Below are 16 crystals that contain antimony with their elastic constant C33 and elastic constant C12, each calculated with MACE-MPA-0 using MACE.

```
crystal	C33 (GPa)	C12 (GPa)
AlPb2SbO6 (P4/mmm)	210.06	93.7
Y2Pt2SbAs (R3m)	163.37	83.3
GaBSbN (P3m1)	162.91	33.0
Cu3Pd3Sb2 (I-4m2)	146.63	100.1
Cu6PbSb (P4/mmm)	128.30	75.6
Sb2SeO2 (I4/mmm)	126.90	86.8
YCd4SbS2O2 (P4/mmm)	123.80	44.9
AlGa3SbN3 (P3m1)	123.18	76.9
GaFeSb2O6 (R3)	104.20	76.3
Al3GaIn3Sb7 (R3m)	87.53	30.0
In4SbAsP2 (I-42m)	69.92	46.7
CeTi2Sn2Sb (P4mm)	68.61	59.5
GaIn2Sb3 (P-3m1)	59.63	28.9
Mg2SbBr (R-3m)	59.61	35.1
In3AgSb2Se2 (P-4m2)	43.11	24.4
SnSb7 (R3m)	34.45	26.7
```

The elastic constant C12 and the elastic constant C33 tend to move in the same direction here, so crystals with a higher elastic constant C12 generally have a higher elastic constant C33. Compare GaFeSb2O6 and GaBSbN. The elastic constant C12 is higher for GaFeSb2O6 (76.3 GPa against 33.0 GPa), but the elastic constant C33 of GaFeSb2O6 is lower (104.20 GPa against 162.91 GPa), contrary to the trend. Averaged over the 4 crystals that contain indium, the elastic constant C12 is 32.5 GPa. For the rest of the table it is 66.0 GPa.